For 13 crystals that contain hydrogen I calculated the heat capacity at 300 K and Young's modulus with PET-OMAD-S, using UPET, and collected the results below.

| crystal | structure | isobaric heat capacity at 300 K (J/(K·mol of atoms)) | Young's modulus (GPa) |
|---|---|---|---|
| CaScGeH | P-6m2 | 20.23 | 66.9 |
| NaHF2 | R-3m | 17.77 | 30.3 |
| SrGaSnH | P3m1 | 20.53 | 68.1 |
| TiNbH4 | P4/mmm | 9.65 | 64.7 |
| LuTiH4 | P4/mmm | 9.98 | 146.6 |
| CaAlSiH | P3m1 | 18.76 | 93.4 |
| BaScGeH | P-6m2 | 20.96 | 70.6 |
| SrAl2H2 | P-3m1 | 17.70 | 81.7 |
| GaHO2 | Pmn2_1 | 14.76 | 249.7 |
| BaH2 | Pnma | 15.69 | 38.5 |
| Lu3TiH8 | Pm-3m | 10.94 | 176.0 |
| Ti3NbH8 | Pm-3m | 9.39 | 26.1 |
| SrHCl | P4/nmm | 18.93 | 61.5 |

The highest Young's modulus belongs to GaHO2 (249.7 GPa), the lowest to Ti3NbH8 (26.1 GPa). There is no clear trend linking heat capacity at 300 K to Young's modulus among these crystals.